Data brief: density, longitudinal speed of sound and Poisson's ratio of crystals that contain sulfur

The table lists the density, longitudinal speed of sound and Poisson's ratio of 18 crystals that contain sulfur, calculated with PET-OMat-S in UPET. Unlike the other columns, the mean atomic mass comes from the formula alone.

```
crystal        structure  mean atomic mass (u)  density (g/cm³)  longitudinal speed of sound (km/s)  Poisson's ratio
Na8SeS3            Pm-3m                  29.9             2.04                                 4.5           0.2389
Ba2MgS3            P-3m1                  65.9             3.93                                 4.3           0.3219
Ga4Si2SeS            I-4                  55.8             4.00                                 5.1           0.2373
Mg2Zn4Te3S3         P3m1                  65.8             4.22                                 4.2           0.3197
AlCd2AgS4          I-42m                  61.0             4.25                                 4.4           0.3563
Ga3InS6               R3                  51.6             4.33                                 4.9           0.3690
AlCuTeS       I2_12_12_1                  62.5             4.51                                 4.6           0.3022
Ga2HgS4              I-4                  66.9             4.69                                 3.7           0.2518
FeNi3S8              R-3                  40.7             4.71                                 6.5           0.2532
ZnCo4CuS8          F-43m                  44.4             4.73                                 5.7           0.3331
Zn5TeSe2S2         I-4m2                  67.7             4.82                                 4.4           0.2906
Cd3SeS2             Imm2                  80.1             4.86                                 3.9           0.3502
NiS            rock salt                  45.4             5.71                                 5.5           0.3445
Cu2B2Te3S             C2                  70.4             5.93                                 4.8           0.2619
Cd4Hg2Se5S          P3m1                 106.5             5.98                                 3.3           0.3476
Mg2Hg4Te3S3         P3m1                 110.8             6.04                                 3.1           0.3421
Cd2Hg2TeSeS2        Amm2                 112.1             6.22                                 3.2           0.3557
ZnPbSeS           P4/mmm                  95.9             6.69                                 3.7           0.2870
```

The longitudinal speed of sound and the mean atomic mass broadly run in opposite directions: crystals with a higher longitudinal speed of sound generally have a lower mean atomic mass. For Ga4Si2SeS and Na8SeS3 the order is different: Ga4Si2SeS has the higher longitudinal speed of sound (5.1 km/s versus 4.5 km/s), while its mean atomic mass (55.8 u) is higher than that of Na8SeS3 (29.9 u).

A further exception is Cu2B2Te3S against Mg2Zn4Te3S3. Cu2B2Te3S has the higher longitudinal speed of sound (4.8 km/s against 4.2 km/s), yet its mean atomic mass, at 70.4 u, is higher than the 65.8 u of Mg2Zn4Te3S3. The longitudinal speed of sound of FeNi3S8 is the highest in the table, at 6.5 km/s, and that of Mg2Hg4Te3S3 the lowest, at 3.1 km/s.